Calculated values of minimum direct gaps for crystals of three elements

For 21 crystals of three elements, we calculated the minimum direct gaps with WC, using GPAW 26.7.0. The results are given below. All structures used here were relaxed beforehand with PBE. The mean atomic mass follows from the formula alone and does not depend on the calculations.

```
crystal,structure,minimum direct gap (eV),mean atomic mass (u)
HfSiO4,Pmc2_1,4.9,45
Si3GeO8,P-4m2,4.7,24
YAlO3,C2/m,3.9,33
AlGaO3,R-3,3.8,29
MgHfO3,C2/m,3.8,50
TiSiO4,F222,3.7,23
Si2SnO6,C2,3.4,30
NaLiBr2,P4/mmm,3.2,47
Nb2PbO6,R3,2.7,54
AlBiO3,R-3c,2.6,57
HfTiO4,P2_1,2.6,48
KTlF4,I4/mcm,2.3,53
GaAlP2,Pmc2_1,1.6,40
CaZn3Se4,Amm2,1.2,69
Zr3Sn3N8,R3,1.0,53
ZnPb2O3,Immm,0.8,88
Hf5GeN8,R-3m,0.7,77
GeSn3O8,Cmmm,0.5,46
Al3SbAs2,P3m1,0.5,59
AlIn2N3,I-4m2,0.4,50
Cd6Te5S,Cm,0.3,112
```

A larger minimum direct gap is, in most cases, accompanied by a lower mean atomic mass. AlBiO3 departs from this trend. Its minimum direct gap is larger than that of GeSn3O8 (2.6 eV against 0.5 eV), yet its mean atomic mass is higher (57 u against 46 u). For the 4 crystals that contain silicon, the mean minimum direct gap is 4.2 eV. The remaining crystals average 1.9 eV. The minimum direct gap is largest for HfSiO4 (4.9 eV) and smallest for Cd6Te5S (0.3 eV).